### A table of crystals of space group C2 with their band gaps

For 20 crystals of space group C2, the table gives the band gaps. These are calculated values, obtained with SCAN in GPAW 26.7.0. The atomic positions and cell shapes come from an earlier relaxation with PBEsol. Note the difference in origin: the mean atomic mass follows from the formula, while the other values were calculated.

| crystal | mean atomic mass (u) | band gap (eV) |
|---|---|---|
| Te11Se | 123.55 | 0.000 |
| TiMoSi3Ge | 50.12 | 0.000 |
| GeSnTe2 | 111.63 | 0.000 |
| Ga3In5Te8 | 112.75 | 0.303 |
| CdHg2Te3 | 149.40 | 0.481 |
| Al2GaIn2Sb5 | 96.21 | 0.587 |
| Ga3In5Se8 | 88.44 | 0.674 |
| AlIn4SbAs2P2 | 81.98 | 0.675 |
| CdPb2Te3 | 151.60 | 0.778 |
| Al2GaIn2As5 | 72.79 | 1.095 |
| Sc2Cu2SeS3 | 49.02 | 1.292 |
| Sn2Se3S | 84.40 | 1.558 |
| Ge2Se3S | 69.04 | 1.802 |
| Si2Se3S | 54.19 | 2.755 |
| Li4ZrTiO6 | 21.90 | 3.497 |
| SnC3O8 | 23.56 | 3.547 |
| Si2SnO6 | 30.10 | 3.979 |
| Si3SnO8 | 27.58 | 4.167 |
| YInSi2O7 | 33.81 | 4.289 |
| Si2GeO6 | 24.98 | 5.407 |

Along Si2Se3S 2.755 eV, Ge2Se3S 1.802 eV, Sn2Se3S 1.558 eV, where a single element moves down its group, the band gap decreases steadily. Crystals with a larger band gap mostly have a lower mean atomic mass. CdPb2Te3 and TiMoSi3Ge go against this. Although CdPb2Te3 has the larger band gap of the two (0.778 eV and 0.000 eV), its mean atomic mass of 151.60 u is higher than the 50.12 u of TiMoSi3Ge. Averaged over the 6 crystals that contain oxygen, the band gap is 4.148 eV, compared with 0.857 eV for the remaining crystals.

It should be remembered that not all of these crystals are known to be makeable. Calculations of this kind cannot settle that, and some exist only on paper.